Here we have 7 crystals of space group P6_3/mmc, and the table gives their densities of states near the Fermi level as we calculate them with PBE in Elk. We work out the mean atomic mass from the formula, so it isn't a result of the calculations.

```
crystal  DOS within 0.2 eV of the Fermi level (states/eV per atom)  mean atomic mass (u)
InAu2                                                         0.29                   170
TaC                                                           0.44                    96
VWN2                                                          0.27                    66
Ni2Ge                                                         0.63                    63
TiAs                                                          0.47                    61
TiGe                                                          0.30                    60
TiC                                                           0.13                    30
```

We find no clear link between mean atomic mass and density of states near the Fermi level across this table. Of all these crystals, TiC shows the lowest density of states near the Fermi level at 0.13 states/eV per atom, while Ni2Ge reaches 0.63 states/eV per atom, the highest density of states near the Fermi level here.